Here is a table of 15 films that contain rubidium with their band gap and ionisation energy, all calculated with HSE06 in VASP. Before these calculations, the structures had been relaxed with a different method, PBEsol.

```json
[
  {"crystal": "RbI(110)", "crystal structure": "CsCl type", "film": "12.3 Å", "band gap (eV)": 4.189, "ionisation energy (eV)": 5.63},
  {"crystal": "RbAuS(100)", "crystal structure": "–", "film": "10 Å, Au at the surface", "band gap (eV)": 2.910, "ionisation energy (eV)": 4.83},
  {"crystal": "RbK2Br3(001)", "crystal structure": "–", "film": "10 Å, K at the surface", "band gap (eV)": 5.398, "ionisation energy (eV)": 6.88},
  {"crystal": "Rb2KI3(001)", "crystal structure": "–", "film": "10 Å, Rb at the surface", "band gap (eV)": 4.949, "ionisation energy (eV)": 6.16},
  {"crystal": "RbHfAgTe3(001)", "crystal structure": "P2_1/m", "film": "10.0 Å", "band gap (eV)": 1.483, "ionisation energy (eV)": 5.47},
  {"crystal": "RbLiSe(100)", "crystal structure": "P4/nmm", "film": "6.8 Å", "band gap (eV)": 2.677, "ionisation energy (eV)": 4.58},
  {"crystal": "RbTcO4(001)", "crystal structure": "I4_1/a", "film": "13.1 Å", "band gap (eV)": 4.902, "ionisation energy (eV)": 8.65},
  {"crystal": "RbBr(110)", "crystal structure": "CsCl type", "film": "8.6 Å", "band gap (eV)": 4.647, "ionisation energy (eV)": 5.93},
  {"crystal": "Rb2CdCl4(100)", "crystal structure": "I4/mmm", "film": "13.0 Å", "band gap (eV)": 4.519, "ionisation energy (eV)": 7.06},
  {"crystal": "Cs2RbBr3(001)", "crystal structure": "–", "film": "10 Å, Cs at the surface", "band gap (eV)": 5.266, "ionisation energy (eV)": 6.25},
  {"crystal": "Rb2CaH3Cl(001)", "crystal structure": "–", "film": "15 Å, Cl at the surface", "band gap (eV)": 4.767, "ionisation energy (eV)": 5.90},
  {"crystal": "CsRbTiF6(11-20)", "crystal structure": "P3m1", "film": "9.1 Å", "band gap (eV)": 6.529, "ionisation energy (eV)": 9.53},
  {"crystal": "Rb3Tl2AuS3(100)", "crystal structure": "–", "film": "10 Å, Tl at the surface", "band gap (eV)": 0.770, "ionisation energy (eV)": 5.04},
  {"crystal": "Rb2CaH3F(001)", "crystal structure": "–", "film": "15 Å, F at the surface", "band gap (eV)": 3.721, "ionisation energy (eV)": 4.44},
  {"crystal": "CsRb3CuIrC4(11-20)", "crystal structure": "P3m1", "film": "10.9 Å", "band gap (eV)": 0.987, "ionisation energy (eV)": 2.16}
]
```

- Crystals with a higher ionisation energy tend to have a larger band gap as well, though this is a tendency rather than a strict rule.
- RbHfAgTe3(001) and Rb2CaH3F(001) are a case where the trend breaks. Although RbHfAgTe3(001) has the higher ionisation energy, at 5.47 eV versus 4.44 eV, its band gap is smaller, at 1.483 eV versus 3.721 eV.
- The highest ionisation energy in the table belongs to CsRbTiF6(11-20) (9.53 eV), and the lowest to CsRb3CuIrC4(11-20) (2.16 eV).